Band gap, effective hole mass and effective electron mass for crystals of four elements

GPAW 26.7.0 was used with TASK to calculate the band gap, effective hole mass and effective electron mass of the 8 crystals of four elements tabulated below. The crystal structures had been relaxed beforehand with r2SCAN, not with the method used for these calculations. Mean atomic mass depends only on the formula, so it is listed as given rather than computed.

```
crystal	band gap (eV)	hole mass (mₑ)	electron mass (mₑ)	mean atomic mass (u)
Mg2Zn2SeS3 (Pmm2)	3.967	0.8	0.28	44
MgZn3SeS3 (Pm)	3.711	0.5	0.25	49
Ba2HfTiO6 (Fm-3m)	3.312	1.2	0.79	60
Ga2CdSiAs4 (I-42m)	1.341	0.2	0.09	72
In2CdSnP4 (I-42m)	1.550	0.2	0.11	73
GaAuSiSe4 (I-4)	2.072	1.4	0.21	87
ZnCdSn2As4 (I-4)	0.565	0.1	0.04	89
Cd4TeSe2S (Cm)	1.758	0.4	0.15	96
```

Across the set, effective electron mass ranges from 0.04 mₑ for ZnCdSn2As4 to 0.79 mₑ for Ba2HfTiO6. There is a broad tendency for a larger band gap to go with a larger effective electron mass. The trend does not hold for Mg2Zn2SeS3 and Ba2HfTiO6. Although Mg2Zn2SeS3 has the larger band gap of the two (3.967 eV versus 3.312 eV), its effective electron mass of 0.28 mₑ is smaller than that of Ba2HfTiO6 (0.79 mₑ). Averaged over the 4 entries that contain cadmium, the effective electron mass is 0.10 mₑ, compared with 0.38 mₑ for the rest.

The calculations say nothing about whether all of these crystals can be made. Some have only ever been proposed in theory.